**Films with (110) faces and their calculated electron affinity and band gap**

The electron affinity and band gap of 8 films with (110) faces were calculated with RPBE, using PySCF, and are collected in the table. The crystal structures had been relaxed beforehand with PBEsol.

```
crystal       crystal structure                    film  electron affinity (eV)  band gap (eV)
LiI(110)              rock salt                   4.2 Å                   1.979            4.0
Cs3I2Br(110)             P4/mmm                   9.4 Å                   1.252            3.7
ZnSe(110)                     –  8 Å, Se at the surface                   3.380            2.2
Zn2TeSe(110)                  –  8 Å, Te at the surface                   2.973            1.9
LiAgCl2(110)             P4/mmm                   8.0 Å                   3.335            1.5
CdSe(110)           zinc blende                  12.9 Å                   4.179            1.4
AlSb(110)           zinc blende                  13.1 Å                   4.179            0.7
In2SbP(110)                   –  8 Å, Sb at the surface                   3.509            0.6
```

- Crystals with a larger band gap tend to have a smaller electron affinity.
- The tendency does not hold for CdSe(110) relative to In2SbP(110): with 1.4 eV against 0.6 eV, CdSe(110) has the larger band gap, but its electron affinity of 4.179 eV is larger than that of In2SbP(110), 3.509 eV.
- The band gap ranges from 0.6 eV for In2SbP(110) to 4.0 eV for LiI(110).